# Overview of maximum zone-centre phonon frequency without LO shift, Young's modulus, minimum optical phonon frequency and bulk modulus in crystals that contain platinum

This page collects the maximum zone-centre phonon frequency without LO shift, Young's modulus, minimum optical phonon frequency and bulk modulus of 9 crystals that contain platinum, as calculated with MACE-MPA-0 in MACE 0.3.16.

| crystal | structure | max. phonon at Γ, no LO shift (cm⁻¹) | Young's modulus (GPa) | min. optical phonon at Γ (cm⁻¹) | bulk modulus (GPa) |
|---|---|---|---|---|---|
| Zn3Pt3Si2 | Pmmm | 219.1 | 52 | −48 | 160 |
| Pd2Pt3 | R-3m | 188.8 | 160 | 43 | 213 |
| CdCoPt2O4 | P2/m | 542.4 | 141 | 55 | 129 |
| Co2Pt2SiGe3 | Pm | 392.7 | 171 | 65 | 156 |
| BaPt3O6 | Cmmm | 583.6 | 136 | 70 | 151 |
| VNiPt | Pmmm | 240.7 | 261 | 70 | 236 |
| CoPtSi2 | Pmn2_1 | 422.5 | 224 | 71 | 192 |
| Co3Ni8Pt | C2/m | 275.6 | 277 | 98 | 221 |
| Pt3RhO8 | P2/m | 611.6 | 201 | 101 | 172 |

In this set, Zn3Pt3Si2 has the lowest Young's modulus, at 52 GPa, and Co3Ni8Pt the highest Young's modulus, at 277 GPa. Crystals with a higher Young's modulus mostly show a higher bulk modulus as well, with some exceptions. This does not hold for CdCoPt2O4 and Zn3Pt3Si2. The Young's modulus of CdCoPt2O4 is higher (141 GPa against 52 GPa), but its bulk modulus of 129 GPa is lower than the 160 GPa of Zn3Pt3Si2.

As is usual, the table gives imaginary phonon frequencies as negative values. Any structure with such a value is not stable in this form.